Listed below are the calculated band gap and ionisation energy of 17 films that contain indium. The calculations were done with PBEsol in GPAW. All structures were taken from an earlier relaxation with PBE.

```
crystal              crystal structure                    film  band gap (eV)  ionisation energy (eV)
AlGaInP3(11-20)                   P3m1                   8.0 Å          1.392                   5.438
In2S3(10-11)                      R-3c                   8.2 Å          1.363                   6.727
Al5Ga3In2N10(11-20)                  –  8 Å, In at the surface          1.254                   5.268
GaInO3(0001)                       R-3                   4.8 Å          1.237                   5.416
GaInAs2(11-20)                    P3m1                   8.4 Å          1.109                   5.164
GaInP2(11-20)                     P3m1                   6.1 Å          1.088                   5.565
InCuTe2(110)                     I-42d                   4.5 Å          0.909                   4.876
YScInN3(110)                      I4mm                   7.1 Å          0.727                   3.816
GaInN2(100)                     Pmn2_1                   8.5 Å          0.724                   5.518
GaIn2As3(100)                     Imm2                   6.4 Å          0.485                   4.916
Ga2InAsP2(100)                    Imm2                   6.1 Å          0.466                   5.204
AgInTe2(100)                   P-42_1m                  11.0 Å          0.398                   5.064
InN(11-20)                    wurtzite                   5.4 Å          0.368                   5.277
Sc2InN3(10-10)                   P-3m1                  11.3 Å          0.346                   3.788
SrIn2SbP(11-20)                 P6_3mc                   8.8 Å          0.240                   3.686
In3SbAsP(100)                     Imm2                   6.6 Å          0.234                   4.645
InAuSb2(11-20)                     R3m                   6.8 Å          0.184                   4.146
```

Of all entries, AlGaInP3(11-20) shows the largest band gap, at 1.392 eV, while InAuSb2(11-20) shows the smallest band gap, at 0.184 eV. Looking down the table, one sees that the ionisation energy mostly follows the band gap: crystals with a larger band gap usually have a higher ionisation energy. A comparison of InCuTe2(110) with InN(11-20) runs against this tendency: InCuTe2(110) has a larger band gap (0.909 eV against 0.368 eV), and yet its ionisation energy, 4.876 eV, is lower than the 5.277 eV of InN(11-20). The 3 crystals that contain antimony have a mean band gap of 0.219 eV, compared with 0.848 eV for the remaining crystals.